**Table of effective electron mass and minimum direct gap for crystals of four elements**

Using MS1 as implemented in VASP, the effective electron mass and minimum direct gap were computed for 6 crystals of four elements. The table summarizes these values. Structural relaxation was done separately, with r2SCAN, before the properties were calculated.

\begin{tabular}{lrrr}
\hline
crystal & structure & electron mass (mₑ) & minimum direct gap (eV) \\
\hline
CaZnC2O6 & R-3 & 0.99 & 5.5 \\
AlGa4P4N & R3m & 0.18 & 0.6 \\
B5SbAsP3 & R3m & 0.34 & 2.0 \\
Al5SbAsP3 & R3m & 0.34 & 1.3 \\
CaCdC2O6 & R-3 & 0.86 & 5.0 \\
CaMgC2O6 & R-3 & 2.15 & 6.3 \\
\hline
\end{tabular}

The largest minimum direct gap in the table belongs to CaMgC2O6 (6.3 eV), while AlGa4P4N has the smallest (0.6 eV). The minimum direct gap and the effective electron mass tend to rise together: most crystals with a larger minimum direct gap also have a larger effective electron mass. Grouping the table shows a difference in minimum direct gap: a mean of 5.6 eV for the 3 crystals that contain calcium, and 1.3 eV for the rest.